### Data set: mean nearest-neighbour distance, density and minimum direct gap of crystals of space group R-3m that contain bromine

This data set lists the mean nearest-neighbour distance, density and minimum direct gap of 6 crystals of space group R-3m that contain bromine. All values were calculated with r2SCAN+rVV10 in VASP.

```
crystal   mean nearest-neighbour distance (Å)  density (g/cm³)  minimum direct gap (eV)
K2BrCl                                   3.17            2.466                      5.2
NaCuBr2                                  2.75            4.679                      1.9
La2GeBr2                                 3.08            5.063                      0.7
SnPbBr4                                  3.01            5.205                      2.5
CdBr2                                    2.79            5.229                      3.5
HfBrN                                    2.37            8.277                      2.7
```

The values of mean nearest-neighbour distance span from 2.37 Å (HfBrN) up to 3.17 Å (K2BrCl). Crystals with a higher density generally have a smaller mean nearest-neighbour distance, although the pattern is not without exceptions. The trend does not hold for SnPbBr4 and NaCuBr2. Although SnPbBr4 has the higher density of the two (5.205 g/cm³ versus 4.679 g/cm³), its mean nearest-neighbour distance of 3.01 Å is larger than that of NaCuBr2 (2.75 Å).